Table of band gap and lattice parameter c for crystals of space group P2_1

The following table gives band gap and lattice parameter c for 7 crystals of space group P2_1, as calculated by VASP at the PBE+D3(BJ) level.

| crystal | band gap (eV) | c (Å) |
|---|---|---|
| SbAsSeSI2 | 1.302 | 8.4605 |
| SiGeO4 | 4.046 | 6.9178 |
| KNbCl6 | 2.193 | 6.7294 |
| Sb3AsO6 | 2.885 | 5.6119 |
| Li2H2SO5 | 5.904 | 8.1140 |
| Li2H2SeO5 | 4.104 | 8.4140 |
| CuH4C5SN3 | 1.283 | 8.1644 |

Lattice parameter c: maximum 8.4605 Å for SbAsSeSI2, minimum 5.6119 Å for Sb3AsO6. The values of lattice parameter c give no clear indication of band gap here. Mean lattice parameter c: 8.2463 Å for the 3 crystals that contain sulfur, 6.9183 Å for the rest.